Volume per atom and formation energy across crystals that contain boron

The numbers in this table are calculated, not measured: volume per atom and formation energy for 9 crystals that contain boron, from LDA runs in CP2K 2026.2.

```
crystal    structure  volume per atom (Å³)  formation energy (eV/atom)
ScB5As6         Amm2                15.280                      0.4499
AlB3Sb2N2       P3m1                14.174                      0.1953
GaIn4BSb6         Cm                29.682                      0.0785
B3PN2          P-6m2                11.135                     −0.2469
B4AsP3          Amm2                11.776                     −0.3554
AlB5P2N4        P3m1                10.398                     −0.4414
AlGa2B3N6       P3m1                 9.725                     −0.5369
AlB4PN4           Cm                11.202                     −0.8920
ScBN2          P-62m                10.124                     −1.1694
```

GaIn4BSb6 comes out with the largest volume per atom, 29.682 Å³. The smallest volume per atom belongs to AlGa2B3N6, at 9.725 Å³. In most cases the crystal with the higher formation energy also has the larger volume per atom. Compare AlB5P2N4 with AlB4PN4: formation energy is −0.4414 eV/atom and −0.8920 eV/atom, volume per atom is 10.398 Å³ and 11.202 Å³. So AlB5P2N4 has the higher formation energy but the smaller volume per atom. Usually LDA underestimates volumes slightly compared with measurement, and densities are slightly high as a result.